Calculated density and formation energy of crystals of three elements

Listed below are 21 crystals of three elements with their density and formation energy, as obtained from PBE calculations in VASP.

```
crystal	density (g/cm³)	formation energy (eV/atom)
Zr4Hf3N7 (C2/m)	9.9	-1.76
HfNb3N4 (C2/m)	9.7	-1.28
LiTaO3 (R3)	6.6	-2.60
Hf2Si3Ge5 (R3m)	5.5	0.22
Al5Co3Rh2 (P-6m2)	6.1	0.01
LaAlNi (P-62m)	6.1	-0.52
SrIn2Pt (Cmcm)	8.4	-0.67
TiReB (Fmmm)	11.5	-0.60
AlCu6Rh (P-6m2)	8.4	-0.08
Fe5Rh4Ir (P4/m)	10.8	-0.01
K4Bi2O5 (Amm2)	4.3	-1.28
MgHgS2 (P3m1)	4.8	-0.76
Ni3Ag3Sn2 (Pm)	9.4	0.02
CaGa2As2 (R-3m)	4.6	-0.64
NbAlN2 (P3m1)	5.1	-0.89
KLaBi (I4/mmm)	5.1	-0.55
Cd3SnTe4 (I4/mmm)	6.8	-0.29
Zn2CdO3 (R3)	5.8	-1.26
Hf3TiSi8 (C222)	7.1	-0.51
NbWC (R3m)	11.9	-0.21
GaInSe2 (P4/mmm)	6.0	-0.39
```

The highest density in the table is found for NbWC (11.9 g/cm³), the lowest for K4Bi2O5 (4.3 g/cm³). The density and the formation energy appear to be unrelated for the crystals listed here.

PBE usually gives volumes slightly larger than measured, and so densities slightly too low.